## Point defects in crystals that contain aluminium and their calculated change in volume per atom, distance to the site's neighbours and substitution energy

Listed below are the calculated change in volume per atom, distance to the site's neighbours and substitution energy of 16 point defects in crystals that contain aluminium. The calculations were done with MACE-MPA-0+D3(BJ) in MACE.

\begin{tabular}{lrrrrr}
\hline
crystal & crystal structure & defect & change in volume (\%) & mean distance to neighbours (Å) & substitution energy (eV) \\
\hline
AlN & wurtzite & O-doped, cell of 48 atoms & 0.4 & 1.964 & -1.91 \\
Al2GaInN4 & I-4 & Zn-doped, cell of 32 atoms & 0.9 & 2.030 & 3.49 \\
InAlN2 & P3m1 & Sn-doped, cell of 36 atoms & 0.3 & 2.066 & -0.10 \\
AlInCdO4 & R3m & Pb-doped, cell of 28 atoms & 5.0 & 2.176 & 5.53 \\
MgZnAl4O8 & F-43m & Pb-doped, cell of 28 atoms & 5.9 & 2.216 & 7.71 \\
AlSe & P-6m2 & S-doped, cell of 32 atoms & -0.7 & 2.331 & -0.39 \\
Sc3AlN4 & I4/mmm & S-doped, cell of 32 atoms & 3.9 & 2.370 & 1.30 \\
AlGaBiSb & R3m & Si-doped, cell of 28 atoms & -2.1 & 2.422 & 0.70 \\
Al3GaIn2N6 & P3m1 & Se-doped, cell of 36 atoms & 4.2 & 2.467 & 1.34 \\
Al2AsP & P3m1 & In-doped, cell of 36 atoms & 1.1 & 2.593 & 0.77 \\
InAlSb2 & P-4m2 & Si-doped, −2.25\% biaxial strain in the (001) plane, cell of 32 atoms & -0.2 & 2.594 & 0.94 \\
Al7As6P & Imm2 & Cd-doped, cell of 28 atoms & 2.3 & 2.598 & 1.34 \\
Al2Ru & Fddd & Mn-doped, cell of 48 atoms & -0.1 & 2.602 & 1.28 \\
GaAlAs2 & P3m1 & Hg-doped, cell of 36 atoms & 1.3 & 2.614 & 1.50 \\
Al3Ga3Sb4As2 & Cm & Sn-doped, cell of 24 atoms & 0.2 & 2.626 & 0.70 \\
Al4AsP3 & Amm2 & Pb-doped, cell of 32 atoms & 2.0 & 2.634 & 2.23 \\
\hline
\end{tabular}

Among the crystals in the table, Pb-doped MgZnAl4O8 has the highest substitution energy (7.71 eV) and O-doped AlN has the lowest substitution energy (-1.91 eV). Looking down the table, one sees that the substitution energy mostly follows the change in volume per atom: crystals with a larger change in volume per atom usually have a higher substitution energy.

A comparison of S-doped Sc3AlN4 with Zn-doped Al2GaInN4 runs against this tendency: S-doped Sc3AlN4 has a larger change in volume per atom (3.9 % against 0.9 %), and yet its substitution energy, 1.30 eV, is lower than the 3.49 eV of Zn-doped Al2GaInN4. The comparison of O-doped AlN with Si-doped InAlSb2 gives a further counterexample. The change in volume per atom is larger for O-doped AlN (0.4 %) than for Si-doped InAlSb2 (-0.2 %), while the substitution energy is lower for O-doped AlN (-1.91 eV) than for Si-doped InAlSb2 (0.94 eV).

The energies listed are for neutral defects, where atoms are exchanged with the pure elements.